The table lists density of states near the Fermi level and outward shift of the neighbours for 7 point defects in crystals that contain tungsten, calculated with PBEsol in GPAW 26.7.0.

| crystal | crystal structure | defect | DOS within 0.4 eV of the Fermi level (states/eV per atom) | mean outward shift of neighbours (Å) |
|---|---|---|---|---|
| Ti2WSi6 | C222 | Ti-on-W antisite, cell of 36 atoms | 0.3 | -0.01 |
| NbWSi3Ge | Amm2 | Ge-on-W antisite, cell of 36 atoms | 0.3 | 0.09 |
| Nb2W3 | I4/mmm | W-on-Nb antisite, cell of 25 atoms | 0.5 | -0.02 |
| WS3 | Imma | W vacancy, cell of 31 atoms | 0.5 | 0.09 |
| W2B | I4/mcm | B vacancy, cell of 23 atoms | 0.5 | -0.03 |
| W2Mo3 | C2/m | Mo vacancy (site 1 of 2), cell of 24 atoms | 0.6 | -0.02 |
| ReW3 | Pm-3n | W vacancy, cell of 31 atoms | 0.6 | -0.04 |

In most cases a higher density of states near the Fermi level comes with a smaller outward shift of the neighbours. The comparison between the W vacancy in WS3 and the Ti-on-W antisite in Ti2WSi6 breaks the pattern. The density of states near the Fermi level is 0.5 states/eV per atom for the W vacancy in WS3 and 0.3 states/eV per atom for the Ti-on-W antisite in Ti2WSi6, but the outward shift of the neighbours of the W vacancy in WS3, 0.09 Å, is larger than the -0.01 Å found for the Ti-on-W antisite in Ti2WSi6.